Calculations with r2SCAN in VASP 6.6.1 were carried out for 12 crystals that contain selenium, and the resulting minimum direct gaps are collected in the table. Prior to these calculations, the geometries were relaxed using another method, PBEsol. The column with the mean atomic mass is derived from the formula, not from the calculated results.

```
crystal    structure  minimum direct gap (eV)  mean atomic mass (u)
CdSe        wurtzite                     1.16                  95.7
SnPb4Se5        R-3m                     0.29                 134.2
ZnSe             R3m                     1.95                  72.2
BeCdSeS          R3m                     1.64                  58.1
Zn2SeS           R3m                     2.10                  60.4
Pb5TeSe4        C2/m                     0.66                 147.9
ScInSeS2        P2/m                     0.49                  60.6
BiSbTe2Se         C2                     0.65                 133.0
Cd5SeS4         Imm2                     1.39                  76.9
GeSnTeSe        P4mm                     0.23                  99.5
Lu2CdSe4      spinel                     1.14                 111.2
SnSe2          I-42d                     1.44                  92.2
```

Mean atomic mass and minimum direct gap run roughly against each other: the crystals with a higher mean atomic mass mostly have a smaller minimum direct gap. A counterexample is given by CdSe and ScInSeS2. Although CdSe has the higher mean atomic mass (95.7 u against 60.6 u), a larger minimum direct gap is obtained for it (1.16 eV against 0.49 eV).

A further exception is found for Pb5TeSe4 and GeSnTeSe: Pb5TeSe4 has the higher mean atomic mass of the two (147.9 u against 99.5 u), yet its minimum direct gap is larger (0.66 eV against 0.23 eV). The mean minimum direct gap is 0.51 eV for the 3 crystals that contain tellurium and 1.29 eV for all others in the table.

Not all of these crystals are necessarily accessible in practice. Such calculations cannot show this, and some of the structures are hypothetical.